### Computed shear modulus, longitudinal speed of sound and mean nearest-neighbour distance of selected crystals that contain oxygen

The table lists the shear modulus, longitudinal speed of sound and mean nearest-neighbour distance of 12 crystals that contain oxygen, calculated with MACE-MPA-0 in MACE 0.3.16.

```
crystal,structure,shear modulus (GPa),longitudinal speed of sound (km/s),mean nearest-neighbour distance (Å)
ZrSnPb2O6,P4/mmm,74.3,5.53,2.238
Li4CoCuO4,P2/m,47.0,6.30,2.001
Zn4CdO5,Imm2,35.0,5.37,2.024
YScO3,R-3,69.4,7.32,2.127
Mg6ScAl2GaO12,Pm,35.9,7.61,1.965
ScAu2BiO4,P-3m1,26.9,3.84,2.105
Ba3CaN2O,P4/mmm,22.3,4.07,2.542
NbO2,Pa-3,59.5,7.32,2.095
Zn3CdO4,R3m,32.2,5.21,2.018
ZrGe3O8,Cmmm,104.0,7.52,1.934
Zn4Cd3CuO8,Cm,26.3,4.88,2.034
Zr2TiSnO8,C222,38.1,6.54,2.030
```

Mg6ScAl2GaO12 has the highest longitudinal speed of sound of all entries, 7.61 km/s, while ScAu2BiO4 has the lowest longitudinal speed of sound, 3.84 km/s. The longitudinal speed of sound tends to increase with the shear modulus: crystals whose shear modulus is higher mostly have a higher longitudinal speed of sound. ZrSnPb2O6 and Mg6ScAl2GaO12 do not follow this trend. ZrSnPb2O6 has the higher shear modulus (74.3 GPa against 35.9 GPa), but its longitudinal speed of sound is lower (5.53 km/s against 7.61 km/s).

Synthesizability is not addressed by calculations of this type, and some of these crystals are hypothetical.